I computed the band gaps of 9 crystals of space group Cm at the LDA level with SIESTA, and the table below summarizes the values. The structures used here are those obtained from an earlier relaxation with PBEsol. Note on the mean atomic mass: it follows from the formula and does not depend on the calculations.

```
crystal,mean atomic mass (u),band gap (eV)
Al2In3SbAs4,82.0,0.194
GaIn3P4,67.3,0.607
Ti2CuW2,105.4,0.000
B4C,11.1,2.859
Al2GaInN4,36.8,2.038
GaIn4As2P3,77.2,0.000
Al3Ga2In3N8,42.3,1.493
Sc2GaInS6,46.7,1.296
AlGaIn2N4,47.8,1.113
```

As a rule, though with some exceptions, I find a smaller band gap for crystals whose mean atomic mass is higher. This does not hold for Al2In3SbAs4 and GaIn4As2P3. Although the mean atomic mass of Al2In3SbAs4 is higher (82.0 u compared with 77.2 u), its band gap of 0.194 eV is larger than the 0.000 eV of GaIn4As2P3.